### Crystals of space group P-43m that contain phosphorus: band gap and lattice parameter a

Below are 9 crystals of space group P-43m that contain phosphorus with their band gap and lattice parameter a. All values were calculated with PBE using the unnamed code.

```
crystal,band gap (eV),a (Å)
Al3GaP4,1.7,5.51
Mg3As2P4,0.0,5.91
AlGa3P4,1.6,5.51
Al3BP4,1.0,5.28
Zn3Sb2P4,0.0,6.02
Cu4Sn4AsP3,0.0,6.35
Mg4Cu4AsP3,0.5,5.89
Cd3Sb2P4,0.0,6.25
Zn3As2P4,0.0,5.73
```

The largest lattice parameter a in the table belongs to Cu4Sn4AsP3 (6.35 Å), the smallest to Al3BP4 (5.28 Å). As a rule, a larger lattice parameter a goes with a smaller band gap, though not in every case. Al3GaP4 and Al3BP4 do not fit. The lattice parameter a is larger for Al3GaP4 (5.51 Å against 5.28 Å), while the band gap of Al3GaP4 is larger (1.7 eV against 1.0 eV). The mean lattice parameter a is 5.43 Å among the 3 crystals that contain aluminium and 6.03 Å among the rest.